## Table of formation energy and band gap for crystals of space group Cm that contain oxygen

The table below gives the formation energy and band gap of 8 crystals of space group Cm that contain oxygen, as calculated with PBE in SIESTA. The mean atomic mass in the table was not calculated but follows from the formula of each crystal. It cannot be concluded from these calculations that all of the crystals can be made. Some of them have so far existed only on paper.

| crystal | formation energy (eV/atom) | band gap (eV) | mean atomic mass (u) |
|---|---|---|---|
| GaIn3O6 | -1.567 | 0.851 | 51 |
| CdSnO3 | -1.138 | 0.000 | 56 |
| LaLuY2O6 | -3.615 | 3.477 | 59 |
| ZrWP2O2 | -1.326 | 0.000 | 62 |
| HfCdO3 | -2.447 | 2.067 | 68 |
| Zn6Al3GaO12 | -1.987 | 1.613 | 33 |
| TiVO4 | -2.852 | 0.000 | 27 |
| MnFeSO | -0.863 | 0.000 | 40 |

Where the band gap is larger, the formation energy is mostly lower. An exception is seen with GaIn3O6 and TiVO4: GaIn3O6 has the larger band gap (0.851 eV against 0.000 eV), yet its formation energy (-1.567 eV/atom) is higher than that of TiVO4 (-2.852 eV/atom).